Table of minimum optical phonon frequency, lattice thermal conductivity at 300 K and lattice parameter a for crystals of space group Imm2 that contain arsenic

The minimum optical phonon frequency, lattice thermal conductivity at 300 K and lattice parameter a of 9 crystals of space group Imm2 that contain arsenic are given below. These values come from calculations with PBEsol in the unnamed plane-wave code.

```
crystal,min. optical phonon at Γ (cm⁻¹),lattice thermal conductivity at 300 K (W/(m K)),a (Å)
Ga5Sb3As2,49,17,4.2023
In5Sb3As2,35,9,4.4903
In5SbAs4,37,11,4.3696
Ga3Sb2As,54,19,4.2225
Al5Sb3As2,56,27,4.2173
In3Sb2As,39,10,4.5133
AlGaInAs3,56,17,4.0962
In5AsP4,48,33,4.1880
In5Sb2As3,34,9,4.4318
```

Take Al5Sb3As2 56 cm⁻¹, Ga5Sb3As2 49 cm⁻¹, In5Sb3As2 35 cm⁻¹. From one member to the next, a single element is replaced by the one below it in its group. Each step decreases the minimum optical phonon frequency. The minimum optical phonon frequency and the lattice thermal conductivity at 300 K go roughly hand in hand here. A higher minimum optical phonon frequency generally comes with a higher lattice thermal conductivity at 300 K. An example against the trend is AlGaInAs3 compared with In5AsP4. With 56 cm⁻¹ against 48 cm⁻¹, AlGaInAs3 has the higher minimum optical phonon frequency. Its lattice thermal conductivity at 300 K, however, is lower: 17 W/(m K) against 33 W/(m K).